**Maximum atomic spin moment and effective electron mass of crystals of space group R3**

The maximum atomic spin moment and effective electron mass given here for 6 crystals of space group R3 are calculated values, obtained with PBEsol in VASP 6.6.1.

| crystal | max. spin moment of an atom (μB) | electron mass (mₑ) |
|---|---|---|
| InFeBi2O6 | 3.9 | 2.080 |
| LaAlFe2O6 | 3.6 | 2.023 |
| TiMnCr2O6 | 4.2 | 1.704 |
| Mg2TaMoO6 | 2.3 | 1.415 |
| HfNiBi2O6 | 1.6 | 1.305 |
| NiSnBi2O6 | 1.5 | 1.147 |

A larger maximum atomic spin moment is in general accompanied by a larger effective electron mass. The tendency is not followed by TiMnCr2O6 and InFeBi2O6. Although the maximum atomic spin moment of TiMnCr2O6 is larger (4.2 μB against 3.9 μB), its effective electron mass is smaller than that of InFeBi2O6 (1.704 mₑ against 2.080 mₑ).